The table below covers 7 point defects in crystals that contain nickel. Its columns give the maximum atomic spin moment and density of states near the Fermi level. None of these values was measured. They come from vdW-DF-cx calculations in SIESTA 5.4.2. The crystal structures were relaxed beforehand with a different method, PBEsol.

```
crystal,crystal structure,defect,max. spin moment of an atom (μB),DOS within 0.4 eV of the Fermi level (states/eV per atom)
Fe4Ni7Pt5,Cmm2,20% Ir,3.064,0.99
Fe2Ni3Pt3,P4mm,16.7% Au,3.122,0.98
Fe7Co4Ni3,P4/mmm,14.3% Zn,2.733,0.96
TaNi5,F-43m,"Fe-doped, cell of 24 atoms",2.539,0.94
Fe3CoNi8,Pmmm,12.5% Al,2.833,0.93
MnNiP,P-62m,16.7% Se,2.279,0.70
HfCoNiSi2,C2/m,"Co-on-Hf antisite, cell of 30 atoms",0.348,0.66
```

Crystals with a higher density of states near the Fermi level tend to have a larger maximum atomic spin moment as well. The tendency does not always hold. For Fe4Ni7Pt5 with 20% Ir the density of states near the Fermi level is 0.99 states/eV per atom, for Fe2Ni3Pt3 with 16.7% Au it is 0.98 states/eV per atom. The maximum atomic spin moment of Fe4Ni7Pt5 with 20% Ir is 3.064 μB, which is smaller than the 3.122 μB of Fe2Ni3Pt3 with 16.7% Au.

The 4 crystals that contain iron have a mean density of states near the Fermi level of 0.96 states/eV per atom. For the others the mean is 0.77 states/eV per atom. Fe4Ni7Pt5 with 20% Ir has the highest density of states near the Fermi level in the table, at 0.99 states/eV per atom. The Co-on-Hf antisite in HfCoNiSi2 has the lowest density of states near the Fermi level, at 0.66 states/eV per atom.